Calculated maximum zone-centre phonon frequency without LO shift, Young's modulus and longitudinal speed of sound across crystals of two elements

This table gives the maximum zone-centre phonon frequency without LO shift, Young's modulus and longitudinal speed of sound of 11 crystals of two elements. Every value was computed with PET-OMAD-S using UPET.

| crystal | structure | max. phonon at Γ, no LO shift (cm⁻¹) | Young's modulus (GPa) | longitudinal speed of sound (km/s) |
|---|---|---|---|---|
| OsP4 | P2_1/c | 504.34 | 251 | 6.59 |
| Si2Ge | P3m1 | 480.35 | 119 | 6.48 |
| NbGe2 | I4/mmm | 204.66 | 231 | 5.66 |
| W3As4 | I4/mmm | 257.13 | 244 | 4.75 |
| LiPd3 | Cu3Au type | 365.82 | 143 | 4.71 |
| Al6Se7 | P2_1/m | 422.74 | 74 | 4.44 |
| Sc3Hf | P-6m2 | 174.44 | 76 | 4.13 |
| SrAs | P-62m | 224.46 | 57 | 3.97 |
| Cu4Au3 | Imm2 | 216.18 | 100 | 3.75 |
| LiI | zinc blende | 260.68 | 6 | 2.23 |
| CsNa2 | P6_3/mmc | 119.57 | 6 | 1.98 |

Sorting by longitudinal speed of sound shows a tendency: the higher the longitudinal speed of sound, the higher the Young's modulus, with some departures. For Si2Ge (longitudinal speed of sound 6.48 km/s, Young's modulus 119 GPa) and W3As4 (longitudinal speed of sound 4.75 km/s, Young's modulus 244 GPa), the tendency fails: the higher longitudinal speed of sound belongs to Si2Ge, yet its Young's modulus is lower.